Table: band gap, mean nearest-neighbour distance and formation energy for crystals that contain iodine

The table below lists the band gap, mean nearest-neighbour distance and formation energy of 13 crystals that contain iodine, which I calculated with PBE in CP2K 2026.2. The column with the mean atomic mass needs no calculation, since the formula already fixes it.

```
crystal     structure  band gap (eV)  mean nearest-neighbour distance (Å)  formation energy (eV/atom)  mean atomic mass (u)
K2CaIN         P4/mmm           0.00                                 2.84                      -0.558                  51.8
Na3ICl2         P-3m1           2.84                                 2.96                      -1.714                  44.5
Ba2IN            R-3m           1.15                                 3.06                      -1.094                 103.9
CsLiICl           R3m           3.64                                 3.11                      -1.585                  75.5
CsSrICl2         P4mm           4.24                                 3.12                      -2.188                  83.7
CdIBr          P4/nmm           0.00                                 3.17                      -0.479                 106.4
CsSrI2Cl           Pm           3.71                                 3.22                      -1.998                 102.0
Ba2SI2           Ibam           2.81                                 3.22                      -1.996                 112.1
InI              Cmcm           1.40                                 3.27                      -0.652                 120.9
Cs6I4O           R-3c           1.69                                 3.34                      -1.520                 120.1
Cs2Pb2I5Br     I4/mmm           1.27                                 3.41                      -1.230                 139.5
K2ICl          P4/mmm           4.12                                 3.43                      -1.802                  60.1
InI         rock salt           1.26                                 3.52                      -0.651                 120.9
```

Of the crystals in the table, InI (rock salt) has the largest mean nearest-neighbour distance (3.52 Å) and K2CaIN the smallest (2.84 Å). If I compare two crystals from the table, the one with the higher mean atomic mass more often than not has the larger mean nearest-neighbour distance. Compare CdIBr and K2ICl. The mean atomic mass is 106.4 u for CdIBr and 60.1 u for K2ICl, the mean nearest-neighbour distance 3.17 Å and 3.43 Å. Here the crystal with the higher mean atomic mass has the smaller mean nearest-neighbour distance, contrary to the trend. Calculations with PBE usually underestimate band gaps compared with measurement.